# Poisson's ratio, longitudinal speed of sound and band gap for a set of crystals that contain barium

For this exercise I calculated the Poisson's ratio, longitudinal speed of sound and band gap of 8 crystals that contain barium with RPBE, running SIESTA, and collected the results in the table below.

```
crystal             Poisson's ratio  longitudinal speed of sound (km/s)  band gap (eV)
Ba2NbAlO6 (Fm-3m)             0.242                                6.62          2.883
BaSrHfTiO6 (F-43m)            0.236                                6.52          2.366
Ba2TaAlO6 (Fm-3m)             0.240                                6.15          3.540
Ba2Hf2S3O3 (Fmmm)             0.236                                5.39          0.884
BaAgBi (P6_3/mmc)             0.238                                2.95          0.000
Ba2AgAuBi2 (P-3m1)            0.251                                2.81          0.000
Ba2AgAuBi2 (P-6m2)            0.250                                2.81          0.000
BaAuBi (P6_3/mmc)             0.266                                2.74          0.000
```

Averaged over the 3 crystals that contain gold, the Poisson's ratio is 0.256, against 0.238 for the rest. A higher longitudinal speed of sound tends to come with a lower Poisson's ratio here, although the pattern is not strict. Compare Ba2NbAlO6 with Ba2Hf2S3O3: with longitudinal speed of sound values of 6.62 km/s and 5.39 km/s, the longitudinal speed of sound of Ba2NbAlO6 is higher. Its Poisson's ratio, however, is higher, at 0.242 against 0.236. Band gaps calculated with RPBE are usually smaller than measured ones. Keep in mind that these calculations say nothing about whether each crystal can actually be made. Some are known only on paper.